Values of band gap and effective electron mass for crystals that contain germanium

Here you'll find 15 crystals that contain germanium. For each, the band gap and effective electron mass were calculated with PBEsol in GPAW. Whether every one of these crystals can be made is not something these calculations show. A few exist only on paper.

| crystal | structure | band gap (eV) | electron mass (mₑ) |
|---|---|---|---|
| Mg4Si3GeSe12 | R3 | 0.300 | 0.18 |
| Si2GeSn3N8 | Imm2 | 0.869 | 0.19 |
| HfSi2Ge2Sn3O16 | C2 | 2.056 | 0.27 |
| Mg2Ge2SeC2S | Fmm2 | 0.408 | 0.35 |
| Si7GeC8 | P3m1 | 1.872 | 0.35 |
| Zr2Si2GeSnN8 | Pm | 1.522 | 0.37 |
| Si3GeO8 | R-3 | 2.849 | 0.38 |
| MgZnGe2O4 | Pm | 1.712 | 0.39 |
| Rb4GeS4 | P-43m | 2.206 | 0.41 |
| Ba2SiGeO6 | P2_1 | 3.985 | 0.43 |
| Zr2Si3GeN8 | R-3m | 2.224 | 0.58 |
| HfSiGe2O8 | C2 | 4.354 | 0.58 |
| Hf3Ge3N8 | C2 | 1.669 | 0.60 |
| RbKGeF6 | P3m1 | 5.969 | 0.65 |
| GeCO4 | Cc | 4.059 | 0.66 |

In most cases, the crystals with a larger band gap also show a larger effective electron mass. Not every pair fits. The band gap of Si3GeO8 is larger than that of Hf3Ge3N8 (2.849 eV against 1.669 eV), and still the effective electron mass of Si3GeO8 is smaller (0.38 mₑ against 0.60 mₑ). Among these, GeCO4 has the largest effective electron mass (0.66 mₑ) and Mg4Si3GeSe12 has the smallest effective electron mass (0.18 mₑ).